# Table of density of states near the Fermi level, minimum optical phonon frequency and bulk modulus for crystals that contain antimony

This table holds calculated density of states near the Fermi level, minimum optical phonon frequency and bulk modulus for 7 crystals that contain antimony. I ran the calculations in VASP at the PBE level. The mean atomic mass in the table is not a calculated result. It follows from the formula.

```
crystal	structure	mean atomic mass (u)	DOS within 0.2 eV of the Fermi level (states/eV per atom)	min. optical phonon at Γ (cm⁻¹)	bulk modulus (GPa)
MgIn2SbP	P6_3mc	81.34	0.218	25.65	43.0
GaIn2SbAs2	P-3m1	95.16	0.503	49.14	57.1
In2SbP	P-4m2	95.59	0.406	48.91	45.9
ZnInNiSb	P3m1	90.16	0.395	109.05	71.3
GaIr2Sb	P-6m2	143.98	0.399	86.75	164.7
RuSb4	P2_1/c	117.62	0.496	54.74	78.6
Ir2Sb	antifluorite	168.73	0.342	146.85	198.3
```

The minimum optical phonon frequency tends to grow with the bulk modulus, with some exceptions. One deviation concerns GaIr2Sb and ZnInNiSb: with 164.7 GPa against 71.3 GPa, GaIr2Sb has the higher bulk modulus, yet its minimum optical phonon frequency, 86.75 cm⁻¹, is lower than the 109.05 cm⁻¹ of ZnInNiSb. The bulk modulus of Ir2Sb, 198.3 GPa, is the highest in the table, and that of MgIn2SbP, 43.0 GPa, is the lowest.